# Exercise: maximum gap near the Fermi level and substitution energy for a set of germanium-doped crystals that contain oxygen

For this exercise we take 13 germanium-doped crystals that contain oxygen and tabulate their maximum gap near the Fermi level and substitution energy. Every value was calculated with PBEsol, using VASP.

| crystal | crystal structure | defect | max. gap near the Fermi level (eV) | substitution energy (eV) |
|---|---|---|---|---|
| ScAlO3 | R32 | Ge-doped, cell of 40 atoms | 2.8 | 5.202 |
| TiO2 | Fd-3m | Ge-doped, cell of 24 atoms | 3.4 | 4.089 |
| Si3SnO8 | C2 | Ge-doped, cell of 24 atoms | 3.4 | 3.685 |
| Na3SbO4 | P-43n | Ge-doped, cell of 32 atoms | 2.2 | 0.717 |
| Na3BiO4 | P2/c | Ge-doped, cell of 32 atoms | 1.9 | −0.703 |
| ZnSi2SnO7 | C2 | Ge-doped, cell of 33 atoms | 2.9 | 3.410 |
| LaYAl2O6 | R32 | Ge-doped, cell of 40 atoms | 4.4 | 6.566 |
| NaAlO2 | R-3m | Ge-doped, cell of 64 atoms | 3.8 | 5.765 |
| SbO2 | C2/c | Ge-doped, cell of 36 atoms | 1.1 | 1.175 |
| GaInO3 | R3c | Ge-doped, cell of 40 atoms | 1.5 | 1.434 |
| Ga3InO6 | R3 | Ge-doped, cell of 40 atoms | 1.8 | 1.866 |
| TaVO5 | P4/nmm | Ge-doped, cell of 28 atoms | 2.1 | 4.375 |
| HfSiSn2O8 | Cmm2 | Ge-doped, cell of 48 atoms | 2.0 | 0.391 |

As a general tendency, where the maximum gap near the Fermi level is larger, the substitution energy is higher too. Compare Ge-doped Na3SbO4 with Ge-doped Ga3InO6: Ge-doped Na3SbO4 has the larger maximum gap near the Fermi level, 2.2 eV as against 1.8 eV, and yet its substitution energy (0.717 eV) is lower than that of Ge-doped Ga3InO6 (1.866 eV). The defects are neutral, and their energies are for atoms exchanged with the pure elements.